# Crystals of space group Cm: band gaps

For 6 crystals of space group Cm, we calculated the band gaps with HSE06@PBE in GPAW, and the results are gathered in the table below. The crystal structures used here had been relaxed beforehand with PBEsol. We should keep in mind that the mean atomic mass comes from the formula alone, not from the calculations.

| crystal | mean atomic mass (u) | band gap (eV) |
|---|---|---|
| Al2GaBN4 | 24 | 4.77 |
| Ga3AlN4 | 37 | 3.76 |
| HfSi3Ge2N8 | 37 | 2.87 |
| Mg5HgSe5S | 62 | 2.52 |
| Al5As4P | 47 | 2.10 |
| AlGaSbAs | 73 | 1.24 |

Among these crystals, Al2GaBN4 has the largest band gap, at 4.77 eV, and AlGaSbAs the smallest band gap, at 1.24 eV. Crystals with a larger band gap mostly have a lower mean atomic mass, although this is a tendency rather than a strict rule. An exception appears with Mg5HgSe5S and Al5As4P. The mean atomic mass of Mg5HgSe5S is higher (62 u, against 47 u for Al5As4P), even though Mg5HgSe5S has the larger band gap (2.52 eV, against 2.10 eV).